Results for crystals that contain titanium: maximum atomic spin moment, volume per atom and formation energy

The table below lists the maximum atomic spin moment, volume per atom and formation energy of 10 crystals that contain titanium, all calculated with PBE+U in VASP 6.6.1.

| crystal | structure | max. spin moment of an atom (μB) | volume per atom (Å³) | formation energy (eV/atom) |
|---|---|---|---|---|
| Ti2MnP2O10 | Fdd2 | 4.69 | 11.4 | -2.911 |
| Ba3Ti2VO9 | C222_1 | 0.99 | 13.4 | -3.307 |
| TiCrTl4O6 | C2/c | 2.98 | 16.1 | -1.696 |
| CsTiMnF6 | Imma | 4.68 | 17.8 | -3.340 |
| Ti2V2Bi2O11 | P1 | 1.05 | 12.5 | -2.598 |
| Ti2Mn6AgO13 | R-3 | 4.08 | 11.7 | -2.247 |
| RbTiCoF7 | Cmcm | 2.79 | 13.9 | -3.187 |
| Na6TiV2F18 | P-3m1 | 0.98 | 14.0 | -3.212 |
| Ti2Fe4O9 | Cc | 4.27 | 10.8 | -2.367 |
| NaTi2CoO6 | P4mm | 1.84 | 13.6 | -2.664 |

In this table, maximum atomic spin moment and volume per atom do not appear to be related in any clear way. At the upper end of the maximum atomic spin moment range is Ti2MnP2O10, with 4.69 μB. At the lower end is Na6TiV2F18, with 0.98 μB. Grouping the rows helps here: the crystals that contain vanadium, 3 in all, have a mean maximum atomic spin moment of 1.01 μB, and the others have a mean of 3.62 μB.